We calculated the effective electron mass, minimum direct gap and bulk modulus of 11 crystals that contain selenium with PBEsol, using GPAW, and collected the results in the table.

```
crystal,structure,electron mass (mₑ),minimum direct gap (eV),bulk modulus (GPa)
BaSeS,Cc,0.3,0.99,38
NaLiSe,P4/nmm,0.2,2.44,30
NaMg2AlSe4,I-42m,0.2,2.43,39
Na2Li2TeSe,R3m,0.2,2.08,26
Rb2AlInSe4,I-42m,0.2,2.11,24
KNaSe,P4/nmm,0.3,2.16,21
LiMg2AlSe4,I-42m,0.2,2.73,43
MgCd2HgSe4,Cm,0.1,0.55,50
Mg3Ag2Se4,P-43m,0.1,0.69,51
Zn3CdSe4,P-43m,0.1,0.99,62
MgPbTeSe,R3m,0.2,0.87,52
```

Crystals with a higher bulk modulus mostly have a smaller effective electron mass. Rb2AlInSe4 and BaSeS break the rule: BaSeS has a higher bulk modulus (38 GPa against 24 GPa) and still a larger effective electron mass (0.3 mₑ against 0.2 mₑ). Start with the extremes: the bulk modulus is highest for Zn3CdSe4, at 62 GPa, and lowest for KNaSe, at 21 GPa.